The table below gives the calculated density, lattice parameter a and band gap of 10 crystals with the rock-salt structure that contain oxygen, obtained with TPSS in VASP.

```
crystal,density (g/cm³),a (Å),band gap (eV)
MgO,3.5,4.23,4.70
CaO,3.3,4.82,3.76
SrO,4.9,5.18,3.36
BaO,6.0,5.54,2.09
ZnO,6.8,4.29,0.85
YO,6.3,4.80,0.00
CdO,8.0,4.74,0.00
LaO,7.6,5.14,0.00
PrO,8.3,5.00,0.00
FeO,6.1,4.28,0.00
```

In MgO 4.70 eV, CaO 3.76 eV, SrO 3.36 eV, BaO 2.09 eV, where one element moves down its group, the band gap goes down at every step. Crystals with a larger band gap tend to have a lower density. The tendency does not hold for ZnO against FeO: the band gap is larger for ZnO (0.85 eV against 0.00 eV), whereas its density is higher (6.8 g/cm³ against 6.1 g/cm³).